# Crystals that contain caesium: volume per atom and elastic constant C33

We look at the volume per atom and elastic constant C33 of 7 crystals that contain caesium. The numbers are calculated, not measured. The method is PBE, and the program is VASP.

```
crystal	volume per atom (Å³)	C33 (GPa)
Cs3IBr2 (P-6m2)	53.620	20
CsRb3I2Br2 (I4/mmm)	50.567	24
CsRbBr2 (R-3m)	46.816	16
CsK3I2Br2 (I4/mmm)	46.688	27
CsNaI2 (P-3m1)	46.166	24
Cs3ClO (P6_3/mmc)	38.824	26
CsAu3Se2 (P-3m1)	34.625	7
```

The largest volume per atom in the table is that of Cs3IBr2. The smallest is that of CsAu3Se2. Compare the volume per atom with the elastic constant C33. No clear pattern connects the two in this table. CsRbBr2 and CsK3I2Br2 are a useful pair. They share nearly the same volume per atom (46.816 Å³ and 46.688 Å³). Yet their elastic constant C33 is clearly different (16 GPa and 27 GPa).